For 11 crystals of space group I4mm, we calculated density of states near the Fermi level and mean nearest-neighbour distance with PBE in CP2K 2026.2. The results are in the table. Unlike the other columns, the mean atomic mass follows directly from the formula.

| crystal | DOS within 0.2 eV of the Fermi level (states/eV per atom) | mean nearest-neighbour distance (Å) | mean atomic mass (u) |
|---|---|---|---|
| TaNbS5 | 0.4 | 2.33 | 62 |
| CoNiRuSi6 | 0.4 | 2.35 | 43 |
| TaSbS5 | 0.5 | 2.37 | 66 |
| LaIrSi3 | 0.3 | 2.55 | 83 |
| Ti2VSi5Ge | 0.7 | 2.63 | 40 |
| CuAgAu | 0.3 | 2.72 | 123 |
| ZnPb2TeS2 | 0.2 | 2.74 | 112 |
| HfMoGe | 0.4 | 2.79 | 116 |
| HgPb2TeS2 | 0.3 | 2.83 | 134 |
| LaRhPb3 | 0.4 | 2.84 | 173 |
| YZnPt | 0.4 | 2.86 | 116 |

Of all crystals here, YZnPt has the largest mean nearest-neighbour distance (2.86 Å) and TaNbS5 the smallest mean nearest-neighbour distance (2.33 Å). The mean atomic mass and the mean nearest-neighbour distance mostly go together: a higher mean atomic mass usually means a larger mean nearest-neighbour distance. Compare TaNbS5 and Ti2VSi5Ge. TaNbS5 has a higher mean atomic mass (62 u, against 40 u for Ti2VSi5Ge), but a smaller mean nearest-neighbour distance (2.33 Å, against 2.63 Å).